### Table of minimum direct gap and effective electron mass, crystals of two elements

Listed here are 7 crystals of two elements together with their minimum direct gap and effective electron mass, each calculated with WC in PySCF. All calculations start from geometries relaxed with r2SCAN.

```json
[
  {"crystal": "HfO2", "structure": "fluorite", "minimum direct gap (eV)": 4.020, "electron mass (mₑ)": 0.8},
  {"crystal": "BN", "structure": "zinc blende", "minimum direct gap (eV)": 8.777, "electron mass (mₑ)": 0.4},
  {"crystal": "Cs3Sb", "structure": "Fm-3m", "minimum direct gap (eV)": 1.092, "electron mass (mₑ)": 0.2},
  {"crystal": "BAs", "structure": "zinc blende", "minimum direct gap (eV)": 3.310, "electron mass (mₑ)": 0.3},
  {"crystal": "Cs3As", "structure": "Fm-3m", "minimum direct gap (eV)": 1.115, "electron mass (mₑ)": 0.2},
  {"crystal": "MgSe", "structure": "rock salt", "minimum direct gap (eV)": 2.377, "electron mass (mₑ)": 0.3},
  {"crystal": "BP", "structure": "zinc blende", "minimum direct gap (eV)": 3.421, "electron mass (mₑ)": 0.3}
]
```

In most cases, a crystal with a larger effective electron mass also has a larger minimum direct gap. Comparing HfO2 with BN gives a counterexample. The effective electron mass is larger for HfO2 (0.8 mₑ against 0.4 mₑ), while the minimum direct gap is smaller (4.020 eV against 8.777 eV). Of the crystals in the table, BN has the largest minimum direct gap (8.777 eV) and Cs3Sb the smallest (1.092 eV).